# Calculated band gaps of crystals of space group Pm-3m

For 6 crystals of space group Pm-3m, the band gaps were calculated with rSCAN using GPAW, and the results are collected in the following table. The crystal structures used here had been relaxed beforehand with PBE. The mean atomic mass listed in the table is obtained from the formula, not from the calculations.

```
crystal  band gap (eV)  mean atomic mass (u)
Y4Bi3Sb            0.0                   138
Ba3PbF8            5.8                    64
Sr3PbF8            5.6                    52
CsK3Cl4            5.2                    49
Ca3PbF8            5.4                    40
Mg3PbF8            4.6                    36
```

Among all entries, the largest band gap is found for Ba3PbF8 and the smallest band gap for Y4Bi3Sb, with values of 5.8 eV and 0.0 eV respectively. No clear relation between the band gap and the mean atomic mass is apparent in this table. A steady rise of the band gap is seen in Mg3PbF8 4.6 eV, Ca3PbF8 5.4 eV, Sr3PbF8 5.6 eV, Ba3PbF8 5.8 eV, a series whose members differ only in one element taken from successive rows of the same group.